# Films with (11-20) faces, ionisation energy, electron affinity and minimum direct gap

This entry collects 9 films with (11-20) faces. For each one I list the ionisation energy, electron affinity and minimum direct gap, calculated in VASP 6.6.1 at the LAK level. Before these runs, the structures were relaxed with PBEsol.

| crystal | crystal structure | film | ionisation energy (eV) | electron affinity (eV) | minimum direct gap (eV) |
|---|---|---|---|---|---|
| AlBN2(11-20) | P3m1 | 5.7 Å | 5.29 | 2.54 | 2.75 |
| CdPbTeSe(11-20) | P3m1 | 6.9 Å | 5.13 | 3.23 | 2.13 |
| Ga5As4P(11-20) | R3m | 7.9 Å | 5.34 | 3.87 | 1.99 |
| ScAlN2(11-20) | – | 8 Å, Al at the surface | 3.83 | 2.67 | 1.33 |
| Mg3P2(11-20) | P-3m1 | 6.2 Å | 4.85 | 3.54 | 1.31 |
| Ge2SnS3(11-20) | P3m1 | 7.7 Å | 4.87 | 3.64 | 1.27 |
| ScN(11-20) | P6_3/mmc | 5.5 Å | 3.40 | 2.22 | 1.18 |
| AlGaSbAs(11-20) | P3m1 | 6.2 Å | 5.18 | 4.54 | 1.08 |
| InN(11-20) | wurtzite | 8.8 Å | 5.55 | 4.83 | 0.76 |

The ionisation energy and the electron affinity tend to rise together in this table, although a few rows break the pattern. AlBN2(11-20) and Mg3P2(11-20) do not fit the trend: ionisation energy 5.29 eV against 4.85 eV, yet electron affinity 2.54 eV against 3.54 eV, so the electron affinity of AlBN2(11-20) is smaller. For AlBN2(11-20) and Ga5As4P(11-20) the ionisation energy is almost the same (5.29 eV, 5.34 eV). The electron affinity is not: 2.54 eV for AlBN2(11-20), 3.87 eV for Ga5As4P(11-20). InN(11-20) has the highest ionisation energy in the table (5.55 eV), and ScN(11-20) has the lowest ionisation energy (3.40 eV).